Crystals of space group R3m and their calculated volume per atom and density

The following table reports calculated values of the volume per atom and density for 15 crystals of space group R3m, obtained at the SevenNet-l3i5 level in SevenNet. Only the mean atomic mass is independent of the calculations, being determined by the formula alone.

```
crystal     mean atomic mass (u)  volume per atom (Å³)  density (g/cm³)
MgHgTe2                    120.0                 36.02            5.534
MgCdTe2                     98.0                 35.50            4.583
Al2Cd4CuIr                  94.9                 19.65            8.020
MgZnTe2                     86.2                 32.06            4.465
SnC                         65.4                 16.39            6.622
AlGaSbP                     62.4                 25.38            4.079
ZrTiC                       50.4                 15.57            5.370
ZnGaPS                      49.5                 20.62            3.988
Si12SnPbC2                  42.9                 19.47            3.662
HfSi2N4                     41.5                 10.12            6.816
ZnAlInO4                    38.7                 11.63            5.531
ZrTi2Cr2N5                  36.1                  9.77            6.136
Mo2Si5C7                    29.7                 11.21            4.405
Li2V3MnO8                   25.0                 10.88            3.813
TiSi3O8                     21.7                 19.01            1.893
```

At one end of the range of volumes per atom stands MgHgTe2 with 36.02 Å³, at the other ZrTi2Cr2N5 with 9.77 Å³. The data suggest that the mean atomic mass is generally higher in crystals whose volume per atom is larger.

One departure from the trend concerns TiSi3O8 and HfSi2N4. Although the volume per atom of TiSi3O8 is larger, at 19.01 Å³ compared with 10.12 Å³, its mean atomic mass is lower, 21.7 u against 41.5 u. A similar volume per atom does not guarantee a similar mean atomic mass: Al2Cd4CuIr and Si12SnPbC2, with 19.65 Å³ and 19.47 Å³, have mean atomic masses of 94.9 u and 42.9 u.